## Results for boron vacancies in crystals that contain boron: maximum shift of a host atom and density of states near the Fermi level

Scope: 14 boron vacancies in crystals that contain boron. Quantities: maximum shift of a host atom and density of states near the Fermi level. All were calculated with PBEsol in VASP 6.6.1.

```json
[
  {"crystal": "Ni2B", "crystal structure": "I4/mcm", "defect": "B vacancy, cell of 23 atoms", "max. shift of a host atom (Å)": 0.035, "DOS within 0.4 eV of the Fermi level (states/eV per atom)": 0.71},
  {"crystal": "Re7B3", "crystal structure": "P6_3mc", "defect": "B vacancy, cell of 39 atoms", "max. shift of a host atom (Å)": 0.063, "DOS within 0.4 eV of the Fermi level (states/eV per atom)": 0.53},
  {"crystal": "Li4Pd3Pt3B2", "crystal structure": "P2_1", "defect": "B vacancy (site 1 of 2), cell of 23 atoms", "max. shift of a host atom (Å)": 0.316, "DOS within 0.4 eV of the Fermi level (states/eV per atom)": 0.32},
  {"crystal": "TaVBe2B2", "crystal structure": "P-6m2", "defect": "B vacancy, cell of 23 atoms", "max. shift of a host atom (Å)": 0.098, "DOS within 0.4 eV of the Fermi level (states/eV per atom)": 0.32},
  {"crystal": "MgScB4", "crystal structure": "Pmmm", "defect": "B vacancy (site 1 of 2), cell of 23 atoms", "max. shift of a host atom (Å)": 0.190, "DOS within 0.4 eV of the Fermi level (states/eV per atom)": 0.29},
  {"crystal": "RuReB4", "crystal structure": "P-6m2", "defect": "B vacancy (site 1 of 2), cell of 23 atoms", "max. shift of a host atom (Å)": 0.061, "DOS within 0.4 eV of the Fermi level (states/eV per atom)": 0.28},
  {"crystal": "WB2", "crystal structure": "P6_3/mmc", "defect": "B vacancy (site 3 of 3), cell of 47 atoms", "max. shift of a host atom (Å)": 0.088, "DOS within 0.4 eV of the Fermi level (states/eV per atom)": 0.28},
  {"crystal": "NbB2", "crystal structure": "P6/mmm", "defect": "B vacancy, cell of 23 atoms", "max. shift of a host atom (Å)": 0.020, "DOS within 0.4 eV of the Fermi level (states/eV per atom)": 0.27},
  {"crystal": "HfTiBN", "crystal structure": "R3m", "defect": "B vacancy, cell of 27 atoms", "max. shift of a host atom (Å)": 0.106, "DOS within 0.4 eV of the Fermi level (states/eV per atom)": 0.27},
  {"crystal": "CaRh2B2", "crystal structure": "Fddd", "defect": "B vacancy, cell of 29 atoms", "max. shift of a host atom (Å)": 0.099, "DOS within 0.4 eV of the Fermi level (states/eV per atom)": 0.25},
  {"crystal": "Zr2HfMoB8", "crystal structure": "Pmmm", "defect": "B vacancy (site 1 of 2), cell of 23 atoms", "max. shift of a host atom (Å)": 0.063, "DOS within 0.4 eV of the Fermi level (states/eV per atom)": 0.19},
  {"crystal": "LaB6", "crystal structure": "Pm-3m", "defect": "B vacancy, cell of 27 atoms", "max. shift of a host atom (Å)": 0.038, "DOS within 0.4 eV of the Fermi level (states/eV per atom)": 0.18},
  {"crystal": "CsB3C5", "crystal structure": "Amm2", "defect": "B vacancy (next to 2 B and 1 C), cell of 35 atoms", "max. shift of a host atom (Å)": 0.157, "DOS within 0.4 eV of the Fermi level (states/eV per atom)": 0.16},
  {"crystal": "YB6", "crystal structure": "Pm-3m", "defect": "B vacancy, cell of 27 atoms", "max. shift of a host atom (Å)": 0.108, "DOS within 0.4 eV of the Fermi level (states/eV per atom)": 0.15}
]
```

No clear link between the density of states near the Fermi level and the maximum shift of a host atom appears in these results.